Calculated mean nearest-neighbour distance and surface energy for films with (110) faces

The mean nearest-neighbour distance and surface energy below were calculated for 7 films with (110) faces with SevenNet-0, using SevenNet.

```
crystal         crystal structure    film  mean nearest-neighbour distance (Å)  surface energy (J/m²)
LiCl(110)               rock salt   8.9 Å                                2.456                   0.33
RuSi(110)               CsCl type  12.4 Å                                2.468                   0.65
MgGeP2(110)                 I-42d   6.1 Å                                2.351                   0.65
NiIrSi2(110)                 Pmm2   4.5 Å                                2.360                   0.79
MnRhSb(110)          half-Heusler   6.4 Å                                2.606                   1.30
Zr3AlIn2(110)              P4/mmm   6.5 Å                                2.973                   1.43
TiWSi2Ge2(110)               F222   4.1 Å                                2.492                   1.49
```

The surface energy ranges from 0.33 J/m² for LiCl(110) to 1.49 J/m² for TiWSi2Ge2(110). In most cases, a crystal with a higher surface energy also has a larger mean nearest-neighbour distance. Compare MgGeP2(110) and LiCl(110): the surface energy of MgGeP2(110) is higher (0.65 J/m² against 0.33 J/m²), but its mean nearest-neighbour distance is smaller (2.351 Å against 2.456 Å).